We run PBE calculations in SIESTA on 9 films with (010) faces that contain tin and collect their electron affinity and minimum direct gap in the table below.

```
crystal         crystal structure                    film  electron affinity (eV)  minimum direct gap (eV)
BaSnO2(010)                P2_1/c                  10.9 Å                     0.9                     2.22
Sn2Pb3S5(010)                C2/m                   4.2 Å                     3.1                     1.69
SiGe3Sn2(010)                  Cm         4.3 Å, H-capped                     3.1                     2.12
Si3GeSn2(010)                  Cm         8.2 Å, H-capped                     3.5                     0.99
Si2Ge3Sn(010)                Imm2        18.4 Å, H-capped                     3.6                     0.64
Si2GeSnC2(010)                 Cm                   6.9 Å                     4.4                     0.45
HfSn3O8(010)                 Cmmm                   6.9 Å                     6.1                     1.41
SnO2(010)                       –  12 Å, O at the surface                     6.4                     0.88
GeSnO4(010)                P2_1/c                   9.9 Å                     6.5                     0.87
```

If we compare any two crystals, the one with the larger electron affinity most often has the smaller minimum direct gap. Compare HfSn3O8(010) with Si2Ge3Sn(010). With 6.1 eV against 3.6 eV, HfSn3O8(010) has the larger electron affinity, yet its minimum direct gap of 1.41 eV comes out larger than the 0.64 eV we find for Si2Ge3Sn(010). BaSnO2(010) has the largest minimum direct gap in the table, 2.22 eV, and Si2GeSnC2(010) has the smallest, 0.45 eV.